### Volume per atom and density for a set of crystals that contain nickel

All entries are calculated values: the volume per atom and density of 12 crystals that contain nickel, computed with PET-MAD-S 1.6 using UPET.

```
crystal           volume per atom (Å³)  density (g/cm³)
Y2Ni2SiTe (R3m)                  19.92             6.26
Ni4Bi3Sb (P-6m2)                 18.77            10.87
Ti3NiS6 (R-3)                    16.93             3.87
NiAg2Sn (P4/nmm)                 16.63             9.81
ZnGa2Ni (P-3m1)                  16.28             6.72
NiS2 (Pa-3)                      14.68             4.63
NiS (R3m)                        13.66             5.52
Al3Ni2 (P-3m1)                   13.54             4.87
NiCu2Ag (I-4m2)                  12.66             9.63
Al2CoNi (Pmm2)                   12.02             5.92
CoNiSi2 (P2_1)                   10.73             6.72
FeNiB2 (Pmn2_1)                   7.72             7.32
```

With 19.92 Å³, Y2Ni2SiTe has the largest volume per atom of all entries, whereas the volume per atom of FeNiB2, 7.72 Å³, is the smallest. A comparison of the density and volume per atom columns reveals no consistent trend. Dividing the mean atomic mass (in u) by the volume per atom (in Å³) and multiplying by 1.6605 yields the density in g/cm³.